For 16 crystals that contain silver, the table gives the volume per atom and density of states near the Fermi level, all calculated in VASP 6.6.1 at the r2SCAN level.

| crystal | volume per atom (Å³) | DOS within 0.2 eV of the Fermi level (states/eV per atom) |
|---|---|---|
| CoCu2Ag2 (R3m) | 13.9 | 0.4 |
| Cu3Ag3Sn2 (Pmm2) | 16.6 | 0.3 |
| AgPt (WC type) | 16.1 | 0.4 |
| CuAg2Pb (Pmn2_1) | 18.7 | 0.3 |
| AgAuSeS (R3m) | 23.9 | 0.8 |
| InCuAg2Au (R3m) | 17.5 | 0.3 |
| CuAgAu3Sn3 (P3m1) | 21.2 | 0.4 |
| CaAgGe (P-62m) | 21.5 | 0.5 |
| AgPt (R-3m) | 16.0 | 0.4 |
| NaAlAg3 (P6/mmm) | 19.3 | 0.2 |
| InAg6Sn (Pmm2) | 19.2 | 0.3 |
| In3Ni2Ag (Cmmm) | 18.8 | 0.5 |
| CuAgAu2Sn2 (Immm) | 19.2 | 0.3 |
| Ag2AuBi2 (Cmce) | 23.6 | 0.4 |
| CuAg (C2/m) | 14.4 | 0.3 |
| Sc2TaNbAg4 (Pmm2) | 18.3 | 1.1 |

Sorting by density of states near the Fermi level doesn't bring the volume per atom into any clear order here. The largest volume per atom in the table belongs to AgAuSeS, at 23.9 Å³, and the smallest volume per atom belongs to CoCu2Ag2, at 13.9 Å³.